In this exercise we look at 14 crystals of space group Amm2. Their formation energy and mean nearest-neighbour distance were calculated with LDA, using VASP, and are listed in the table.

| crystal | formation energy (eV/atom) | mean nearest-neighbour distance (Å) |
|---|---|---|
| KTi2AlO6 | -3.0789 | 1.85 |
| CaTaNb2O6 | -2.7172 | 2.01 |
| NbGaPb2O6 | -2.2237 | 2.03 |
| Ag2AuPd3 | -0.0492 | 2.75 |
| KHf2AlO6 | -3.1959 | 1.94 |
| CaLaAuSi3 | -0.7215 | 2.61 |
| HfTiOs2As2 | -0.5790 | 2.53 |
| ZrWSi2Ge2 | -0.3042 | 2.70 |
| Ti2Pd3MoGe3 | -0.5740 | 2.51 |
| Ba2Sr2RuMoO8 | -2.7345 | 2.14 |
| BaZr2PbO6 | -3.2557 | 2.15 |
| Ti3VSi8 | -0.5959 | 2.46 |
| KZr2AlO6 | -3.1371 | 1.95 |
| LaHfPt2 | -0.9767 | 2.83 |

In most cases, a crystal with a higher formation energy also has a larger mean nearest-neighbour distance. Against this tendency, Ti2Pd3MoGe3 has a higher formation energy than LaHfPt2 (-0.5740 eV/atom against -0.9767 eV/atom) and still a smaller mean nearest-neighbour distance (2.51 Å against 2.83 Å). A second exception involves KTi2AlO6 and BaZr2PbO6. KTi2AlO6 has the higher formation energy (-3.0789 eV/atom against -3.2557 eV/atom), yet its mean nearest-neighbour distance of 1.85 Å is smaller than the 2.15 Å found for BaZr2PbO6.